**Computed density of states near the Fermi level and volume per atom of crystals of space group C2/m**

This entry records density of states near the Fermi level and volume per atom of 11 crystals of space group C2/m. The values were calculated with PBE, using VASP. The mean atomic mass needed no calculation beyond the formula. Measured volumes are usually slightly smaller than those from PBE, so the calculated densities are slightly too low.

| crystal | DOS within 0.2 eV of the Fermi level (states/eV per atom) | volume per atom (Å³) | mean atomic mass (u) |
|---|---|---|---|
| HfTa3C4 | 0.296 | 11.5 | 96.17 |
| Hf5CN4 | 0.280 | 11.8 | 96.05 |
| Rh2Ru3 | 1.042 | 13.9 | 101.81 |
| Ta3Nb2C5 | 0.337 | 11.2 | 78.87 |
| CsYAg8 | 0.374 | 28.2 | 108.48 |
| FeReB8 | 0.240 | 7.9 | 32.85 |
| Au | 0.286 | 18.1 | 196.97 |
| GaInSb2 | 0.416 | 26.1 | 107.02 |
| Cr2CuS4 | 0.483 | 15.3 | 42.25 |
| ZrTiN2 | 0.417 | 10.9 | 41.78 |
| Mg2TiB6 | 0.238 | 9.2 | 17.93 |

A tendency showed between mean atomic mass and volume per atom: the two mostly rose together. Against this tendency, HfTa3C4 had a higher mean atomic mass than Cr2CuS4 (96.17 u and 42.25 u) but a smaller volume per atom (11.5 Å³ and 15.3 Å³). The volume per atom ranged from 7.9 Å³ for FeReB8 to 28.2 Å³ for CsYAg8.